Point defects in crystals that contain tin: change in volume per atom, density of states near the Fermi level and distance to the site's neighbours

The data set contains 10 point defects in crystals that contain tin. For each, the change in volume per atom, density of states near the Fermi level and distance to the site's neighbours were calculated with PBEsol, using GPAW.

```
crystal,crystal structure,defect,change in volume (%),DOS within 0.4 eV of the Fermi level (states/eV per atom),mean distance to neighbours (Å)
Si6Ge5Sn,P3m1,5.56% Al,0.6,0.09,2.46
SiGeSn,P3m1,12.5% Ga,-2.0,0.12,2.44
SiGe2Sn,P3m1,11.1% In,-0.3,0.13,2.56
Si7Ge4SnC4,P3m1,14.3% Ga,2.1,0.14,2.09
Ge3Sn,R3m,14.3% In,-0.3,0.15,2.58
Si3Ge3SnC,Pm,8.33% As,0.3,0.19,2.49
IrSn2,fluorite,25% Sb,0.5,0.30,2.74
LiPd2Sn,Heusler,"Cu-doped, cell of 32 atoms",-0.3,0.38,2.67
MnNi2Sn,Heusler,25% Sb,0.0,0.63,2.56
Zr4Ge3Sn,P3m1,"16.7% Sb, +2.4% biaxial strain in the (0001) plane",2.0,0.80,2.91
```

The change in volume per atom ranges from -2.0 % for SiGeSn with 12.5% Ga to 2.1 % for Si7Ge4SnC4 with 14.3% Ga. In this table, the change in volume per atom and the density of states near the Fermi level show no clear relation.